The following table holds mean nearest-neighbour distance and surface energy of 9 films with (110) faces that contain nickel, as computed with PET-OMat-S in UPET 0.3.1.

```
crystal        crystal structure    film  mean nearest-neighbour distance (Å)  surface energy (J/m²)
VNi2(110)                   Immm   8.1 Å                                2.441                    2.3
Sc5NiAg4(110)             P4/mmm   9.3 Å                                2.778                    1.0
CoNiCu(110)                 I4mm   3.5 Å                                2.380                    2.1
Ni(110)                      fcc  11.0 Å                                2.420                    2.5
MnNi2Si(110)             Heusler   8.1 Å                                2.415                    1.5
CoNiPdPt(110)               P4mm   7.5 Å                                2.561                    2.0
Li2InNi(110)               F-43m  10.8 Å                                2.605                    0.9
CoNi(110)                 P4/mmm   6.9 Å                                2.406                    2.5
ZnNi(110)                 P4/mmm   3.8 Å                                2.463                    1.5
```

The mean nearest-neighbour distance hardly separates Ni(110) (2.420 Å) from MnNi2Si(110) (2.415 Å). The surface energy does, with 2.5 J/m² against 1.5 J/m². The table shows the surface energy mostly running against the mean nearest-neighbour distance: larger mean nearest-neighbour distance, lower surface energy. Not every pair follows the pattern. For Ni(110) and CoNiCu(110), the mean nearest-neighbour distances are 2.420 Å and 2.380 Å, so Ni(110) has the larger mean nearest-neighbour distance, yet the surface energies are 2.5 J/m² and 2.1 J/m², and the surface energy of Ni(110) is the higher one. We split the table: 3 crystals contain cobalt and average 2.2 J/m² for the surface energy, the remaining ones 1.6 J/m².